Calculated maximum zone-centre phonon frequency without LO shift, elastic constant C33, shear modulus and elastic constant C11 of crystals of space group I-4m2 that contain phosphorus

Here we have 9 crystals of space group I-4m2 that contain phosphorus. For each one the table gives the maximum zone-centre phonon frequency without LO shift, elastic constant C33, shear modulus and elastic constant C11. These are calculated values, from MACE-MPA-0 runs in MACE 0.3.16.

| crystal | max. phonon at Γ, no LO shift (cm⁻¹) | C33 (GPa) | shear modulus (GPa) | C11 (GPa) |
|---|---|---|---|---|
| Al5As4P | 404 | 114.5 | 36.92 | 145.68 |
| Al3Ga4As6P | 392 | 98.6 | 35.84 | 132.79 |
| Ga5AsP2N2 | 379 | 111.0 | 33.22 | 124.92 |
| AlIn2AsP2 | 378 | 100.1 | 30.49 | 122.69 |
| AlGa4As4P | 344 | 100.5 | 36.91 | 130.55 |
| Ga5As4P | 335 | 95.0 | 36.56 | 126.35 |
| In5As2P3 | 313 | 84.1 | 25.44 | 103.11 |
| In3AsP2 | 313 | 86.8 | 26.14 | 104.98 |
| In5As4P | 296 | 72.6 | 22.08 | 91.86 |

There is a trend here. As the shear modulus goes up, the elastic constant C11 tends to go up too. Expect some exceptions. The trend does not hold for every pair. Compare AlGa4As4P with Al3Ga4As6P. The shear modulus of AlGa4As4P is 36.91 GPa, that of Al3Ga4As6P is 35.84 GPa. But the elastic constant C11 of AlGa4As4P is lower, at 130.55 GPa against 132.79 GPa. Look at the 4 crystals that contain indium. On average their shear modulus is 26.04 GPa. For all the others it is 35.89 GPa. These results say nothing about whether each crystal can be made. A few of them are known only on paper.